The table below lists the maximum atomic spin moment and mean nearest-neighbour distance of 9 crystals of space group Cmmm, all calculated with PBE in Quantum ESPRESSO 7.5.

| crystal | max. spin moment of an atom (μB) | mean nearest-neighbour distance (Å) |
|---|---|---|
| PtIrO4 | 0.093 | 1.99 |
| Cr2MoO9 | 0.123 | 1.82 |
| LiNiF4 | 0.769 | 1.89 |
| AlFe2B2 | 1.407 | 2.01 |
| CrIrO4 | 1.676 | 1.93 |
| CoNi2Cu | 1.825 | 2.50 |
| FeCoNi2 | 2.755 | 2.48 |
| Fe3Co2Pd | 2.942 | 2.48 |
| Mn2Hg2N | 3.259 | 2.34 |

At the top stands CoNi2Cu, whose mean nearest-neighbour distance of 2.50 Å is the largest in the table. At the other end lies Cr2MoO9, at 1.82 Å. Where the maximum atomic spin moment is larger, the mean nearest-neighbour distance is usually larger too.

The rule does not hold for every pair. Mn2Hg2N has a larger maximum atomic spin moment than CoNi2Cu (3.259 μB against 1.825 μB), yet a smaller mean nearest-neighbour distance (2.34 Å against 2.50 Å). LiNiF4 and PtIrO4 also go against the trend: LiNiF4 has the larger maximum atomic spin moment, 0.769 μB against 0.093 μB, yet its mean nearest-neighbour distance is smaller than that of PtIrO4, 1.89 Å against 1.99 Å.